### Crystals of space group Amm2: calculated maximum zone-centre phonon frequency without LO shift and longitudinal speed of sound

The table below lists the maximum zone-centre phonon frequency without LO shift and longitudinal speed of sound of 9 crystals of space group Amm2, all of which were calculated with MACE-MPA-0 in MACE 0.3.16.

```
crystal        max. phonon at Γ, no LO shift (cm⁻¹)  longitudinal speed of sound (km/s)
Nb2Mo2Si5Ge3                                  353.7                               7.205
AlGaIn2Sb4                                    280.0                               3.777
Cu4Hg2GeSnTe8                                 185.5                               3.146
WMo4C5                                        584.6                               7.761
BaSiO3                                        934.2                               5.401
NiIrGe                                        283.3                               4.584
AlGa3Sb3As                                    285.1                               4.159
GaIn3SbAs3                                    206.9                               3.734
Hf3VCN3                                       574.7                               6.096
```

- In most cases, the crystals whose longitudinal speed of sound is higher are also those whose maximum zone-centre phonon frequency without LO shift is higher.
- The comparison between Nb2Mo2Si5Ge3 and BaSiO3 runs the other way. Although the longitudinal speed of sound of Nb2Mo2Si5Ge3 is higher, at 7.205 km/s against 5.401 km/s, its maximum zone-centre phonon frequency without LO shift is lower, at 353.7 cm⁻¹ against 934.2 cm⁻¹.
- Among these crystals, BaSiO3 has the highest maximum zone-centre phonon frequency without LO shift, at 934.2 cm⁻¹, while Cu4Hg2GeSnTe8 has the lowest, at 185.5 cm⁻¹.
- For the rest of the table the mean maximum zone-centre phonon frequency without LO shift is 486.0 cm⁻¹, whereas for the 3 crystals that contain gallium it is 257.3 cm⁻¹.

These results leave open whether every one of the crystals can be produced, since some of them exist only as calculated structures.